**Maximum zone-centre phonon frequency without LO shift and density of states near the Fermi level across crystals of four elements**

For 7 crystals of four elements, the maximum zone-centre phonon frequency without LO shift and density of states near the Fermi level were computed at the PBEsol level with VASP 6.6.1. The table gives the results. The mean atomic mass is not a result of the calculations. It follows directly from the formula.

| crystal | structure | mean atomic mass (u) | max. phonon at Γ, no LO shift (cm⁻¹) | DOS within 0.2 eV of the Fermi level (states/eV per atom) |
|---|---|---|---|---|
| CdPbSeS | Pmm2 | 107.66 | 234 | 0.106 |
| CrAgTeSe | R3m | 91.61 | 255 | 0.436 |
| Ti2WMoC4 | C2/m | 52.95 | 726 | 0.326 |
| Ti2NiPdSi4 | Pm | 46.65 | 464 | 0.456 |
| NbCrSiC | Pmm2 | 46.25 | 623 | 0.657 |
| BaNaZr2O6 | P4/mmm | 43.88 | 748 | 0.593 |
| Li2VMoO4 | C2/m | 28.10 | 648 | 0.383 |

Crystals with a higher mean atomic mass mostly have a lower maximum zone-centre phonon frequency without LO shift. An exception appears between Ti2WMoC4 (mean atomic mass 52.95 u, maximum zone-centre phonon frequency without LO shift 726 cm⁻¹) and NbCrSiC (mean atomic mass 46.25 u, maximum zone-centre phonon frequency without LO shift 623 cm⁻¹). The mean atomic mass is higher for Ti2WMoC4, but its maximum zone-centre phonon frequency without LO shift is higher. No crystal in the table exceeds the maximum zone-centre phonon frequency without LO shift of BaNaZr2O6, and none falls below that of CdPbSeS.